The density and volume per atom of crystals that contain titanium

This table covers 14 crystals that contain titanium. Their density and volume per atom were obtained from calculations with PBEsol+D3(BJ)+ATM in GPAW 26.7.0. The mean atomic mass is given by the composition alone and requires no calculation of the crystal.

```
crystal	structure	density (g/cm³)	volume per atom (Å³)	mean atomic mass (u)
TiAl3	Cu3Au type	3.6	14.89	32
TiCo	CsCl type	7.2	12.32	53
TiRh	CsCl type	8.8	14.20	75
TiO	WC type	5.7	9.27	32
Ti3Sn	Fm-3m	6.6	16.58	66
ZrTiN2	P4/mmm	6.6	10.45	42
Ti3Ta	Fm-3m	8.4	16.07	81
TiAl	WC type	4.0	15.63	37
Ti3Si	Fm-3m	4.9	14.44	43
TiSe	NiAs type	6.6	15.95	63
TiTe2	CdI2 type	7.1	23.50	101
TiSe	P4/nmm	5.3	19.81	63
TiAl3	Pmm2	3.5	15.35	32
TiTeSe	P3m1	6.6	21.45	85
```

TiTe2 shows the largest volume per atom in the table (23.50 Å³), while TiO shows the smallest volume per atom (9.27 Å³). On the whole, the mean atomic mass increases with the volume per atom, though the trend admits exceptions. One departure from the trend concerns TiAl and TiRh. The volume per atom is 15.63 Å³ for TiAl and 14.20 Å³ for TiRh, while the mean atomic mass is 37 u and 75 u respectively, so the mean atomic mass of TiAl is lower. Of the entries, 3 contain selenium. Their volume per atom averages 19.07 Å³, against 14.79 Å³ for the others.